### Electron affinity, band gap and ionisation energy of films that contain tellurium, computed values

For 10 films that contain tellurium, the electron affinity, band gap and ionisation energy given here were obtained from PBE calculations carried out with CP2K 2026.2.

| crystal | crystal structure | film | electron affinity (eV) | band gap (eV) | ionisation energy (eV) |
|---|---|---|---|---|---|
| AlGaTeO6(100) | P-42_1m | 6.9 Å | 6.960 | 1.03 | 7.987 |
| GaInTe2(11-20) | R-3m | 4.3 Å | 4.664 | 0.60 | 5.264 |
| Zn2TeS(110) | – | 9 Å, S at the surface | 4.427 | 1.07 | 5.500 |
| Cd3TeSeS(100) | Imm2 | 6.6 Å | 4.135 | 1.25 | 5.380 |
| Sn3Te2(010) | P2_1/m | 6.0 Å | 4.031 | 0.21 | 4.241 |
| AgInTe2(110) | I-42d | 4.6 Å | 3.907 | 1.52 | 5.427 |
| ZnCd3Te2Se2(11-20) | P3m1 | 8.9 Å | 3.896 | 1.60 | 5.496 |
| CaHfTeO2(100) | I4mm | 3.8 Å | 2.720 | 1.68 | 4.403 |
| SrCaTeS(11-20) | R3m | 11.0 Å | 2.550 | 1.61 | 4.162 |
| SrTe(110) | rock salt | 9.4 Å | 2.206 | 1.52 | 3.727 |

There is a general tendency for the electron affinity to be smaller in crystals whose band gap is larger. AlGaTeO6(100) and Sn3Te2(010) go against this: AlGaTeO6(100) has the larger band gap of the two (1.03 eV against 0.21 eV), yet its electron affinity is larger (6.960 eV against 4.031 eV). The electron affinity is largest for AlGaTeO6(100), at 6.960 eV, and smallest for SrTe(110), at 2.206 eV.